# Band gap, lattice parameter a and density of crystals with the antifluorite structure

We calculated the band gap, lattice parameter a and density of 10 crystals with the antifluorite structure with r2SCAN+rVV10, using VASP. The results are shown in the table below.

```
crystal  band gap (eV)  a (Å)  density (g/cm³)
Mg2Si            0.404  6.319            2.019
Li2O             5.671  4.567            2.084
Mg2C             1.082  5.407            2.547
Mg2Ge            0.392  6.342            3.158
Li2Te            2.852  6.491            3.436
Al2Pd            0.000  5.890            5.213
Al2Ru            0.000  5.812            5.246
In2Sn            0.000  7.134            6.374
Cd2C             0.000  5.820            7.979
Ag2O             0.000  5.677            8.413
```

Consider the series Mg2C 1.082 eV, Mg2Si 0.404 eV, Mg2Ge 0.392 eV. Only one element changes here, each time to the next one down the same group, and the band gap goes down at each step. As a rule, crystals with a larger band gap have a lower density, though the rule does not hold in every case. One exception is given by Li2Te and Mg2Si, with values of band gap of 2.852 eV and 0.404 eV and values of density of 3.436 g/cm³ and 2.019 g/cm³. Here the crystal with the larger band gap, Li2Te, has the higher density.